**Calculated values for crystals that contain iridium: density and volume per atom**

Collected below are the density and volume per atom of 9 crystals that contain iridium, obtained from PBE calculations carried out with VASP. The column for mean atomic mass stands apart from the others, being derived from the formula rather than calculated.

\begin{tabular}{lrrr}
\hline
crystal & density (g/cm³) & mean atomic mass (u) & volume per atom (Å³) \\
\hline
IrB3 (I4/mmm) & 11.0 & 56 & 8.46 \\
PdIrSi4 (F-43m) & 8.0 & 68 & 14.23 \\
Ir3RuB2 (P6/mmm) & 15.2 & 117 & 12.75 \\
Ir2C3 (R-3c) & 12.5 & 84 & 11.17 \\
Ca2Ir (antifluorite) & 5.5 & 91 & 27.33 \\
PtIr (rock salt) & 18.4 & 194 & 17.47 \\
Ir2Pb (cubic Laves) & 17.4 & 197 & 18.83 \\
GaIr4 (Im-3m) & 16.0 & 168 & 17.40 \\
IrSi2Ge2 (P4bm) & 7.8 & 79 & 16.87 \\
\hline
\end{tabular}

A higher mean atomic mass generally goes along with a larger volume per atom in this table. Counter to this trend, the mean atomic mass of Ir3RuB2 (117 u) is higher than that of IrSi2Ge2 (79 u), and yet the volume per atom of Ir3RuB2 (12.75 Å³) is smaller than that of IrSi2Ge2 (16.87 Å³). Of the crystals listed, Ca2Ir has the largest volume per atom, at 27.33 Å³, and IrB3 the smallest, at 8.46 Å³.